## Computed density of states near the Fermi level, work function and mean nearest-neighbour distance for a set of films that contain zirconium

This table contains 9 films that contain zirconium. Their density of states near the Fermi level, work function and mean nearest-neighbour distance were not taken from experiment but calculated with PBEsol in the unnamed plane-wave code.

```
crystal	crystal structure	film	DOS within 0.2 eV of the Fermi level (states/eV per atom)	work function (eV)	mean nearest-neighbour distance (Å)
ZrTi5N6(100)	C2/m	19.2 Å	0.4	3.04	2.082
ZrPtSi2(010)	Pmn2_1	11.5 Å	0.5	3.66	2.505
Zr2Ti3Si10(001)	–	11 Å, Zr at the surface	0.5	3.37	2.537
ZrAg5(110)	P4/mmm	6.2 Å	0.5	4.23	2.831
Zr3W2MoC6(11-20)	–	9 Å, Mo at the surface	0.6	3.75	2.136
ZrVP(001)	Pnma	7.8 Å	0.8	3.90	2.476
Zr6GeBi2(10-10)	P-62m	13.2 Å	0.9	3.80	2.821
ZrHfN(100)	Pmn2_1	4.9 Å	0.9	3.49	2.105
ZrAg(001)	P4/nmm	13.1 Å	1.0	4.06	2.863
```

Among the listed crystals, the mean nearest-neighbour distance of ZrAg(001) is largest and that of ZrTi5N6(100) is smallest, with 2.863 Å and 2.082 Å respectively. The work function and the mean nearest-neighbour distance largely increase together: the larger the mean nearest-neighbour distance, the larger the work function in most cases. An exception to this tendency is Zr2Ti3Si10(001): its mean nearest-neighbour distance is larger than that of Zr3W2MoC6(11-20) (2.537 Å against 2.136 Å), yet its work function is smaller (3.37 eV against 3.75 eV).